# Calculated band gap and ionisation energy for sheets that contain chlorine

Collected here are 14 sheets that contain chlorine together with their band gap and ionisation energy, as calculated in VASP 6.6.1 with r2SCAN+rVV10. The crystal structures had been relaxed beforehand with a different method, PBE+D3(BJ).

```
crystal                             form  band gap (eV)  ionisation energy (eV)
MgCl2                           2 layers            6.8                    8.58
CuCl                            4 layers            2.5                    5.96
CdCl2      parallel, Cl over a deeper Cl            4.4                    8.36
ZnCl2                           4 layers            5.0                    8.17
AlCl3                           2 layers            6.0                    8.20
MgCdCl4                         2 layers            4.8                    8.28
ZrHfN2Cl2                   single layer            2.4                    6.93
HfNCl                       single layer            2.6                    6.42
LiGaCl4                         2 layers            3.7                    8.12
Mg2BrCl3                        2 layers            6.3                    8.22
ScCl3                           4 layers            4.2                    8.44
InClO                           2 layers            3.1                    8.01
LiBiCl4                         2 layers            3.3                    7.75
VCl3                        single layer            0.6                    6.56
```

Crystals with a higher ionisation energy tend to have a larger band gap as well. ScCl3 and AlCl3 provide a counterexample. The ionisation energy of ScCl3 is higher (8.44 eV against 8.20 eV), but the band gap of ScCl3 is smaller (4.2 eV against 6.0 eV). For LiGaCl4 and Mg2BrCl3, the ionisation energies nearly agree at 8.12 eV and 8.22 eV, while the band gaps, 3.7 eV and 6.3 eV, are clearly apart.